Computed transverse speed of sound, elastic constant C11, bulk modulus and shear modulus for crystals that contain cerium

The values in the table below are the transverse speed of sound, elastic constant C11, bulk modulus and shear modulus of 15 crystals that contain cerium, calculated with MACE-MPA-0 using MACE 0.3.16.

| crystal | structure | transverse speed of sound (km/s) | C11 (GPa) | bulk modulus (GPa) | shear modulus (GPa) |
|---|---|---|---|---|---|
| CeGd2O3 | I-4m2 | 1.9 | 106.8 | 74.11 | 24.9 |
| CeCu2BiSe2O2 | P4mm | 1.8 | 129.2 | 64.94 | 25.8 |
| Li2CeP2 | P4/nmm | 2.6 | 105.5 | 51.10 | 29.4 |
| CePdSn | half-Heusler | 2.0 | 135.0 | 76.51 | 31.7 |
| CeYO3 | P3m1 | 2.4 | 194.3 | 119.34 | 35.1 |
| CeTiS2 | R-3m | 2.7 | 117.0 | 81.03 | 41.9 |
| KCeTiO4 | P4/nmm | 3.0 | 159.5 | 84.29 | 43.4 |
| CeAsO4 | I4_1/a | 2.7 | 191.4 | 118.69 | 43.6 |
| CeS | rock salt | 2.7 | 198.2 | 72.00 | 44.1 |
| Ce2AsP | R-3m | 2.7 | 123.1 | 65.02 | 46.0 |
| Ce2CoO4 | I4/mmm | 2.6 | 215.3 | 136.27 | 47.2 |
| Ce2AlRuO6 | P4/mmm | 3.0 | 272.6 | 197.00 | 65.7 |
| Ce2TiO6 | P-3m1 | 3.2 | 272.1 | 190.64 | 66.3 |
| CeO | rock salt | 2.9 | 309.8 | 183.14 | 69.4 |
| CeB6 | Pm-3m | 4.1 | 392.9 | 185.50 | 83.5 |

The elastic constant C11 and the shear modulus broadly go together here, so that a higher elastic constant C11 usually comes with a higher shear modulus. An example that does not follow the pattern is CeYO3, whose elastic constant C11 of 194.3 GPa exceeds the 123.1 GPa of Ce2AsP, while the shear modulus of CeYO3 (35.1 GPa) is lower than that of Ce2AsP (46.0 GPa). The elastic constant C11 ranges from 105.5 GPa for Li2CeP2 up to 392.9 GPa for CeB6.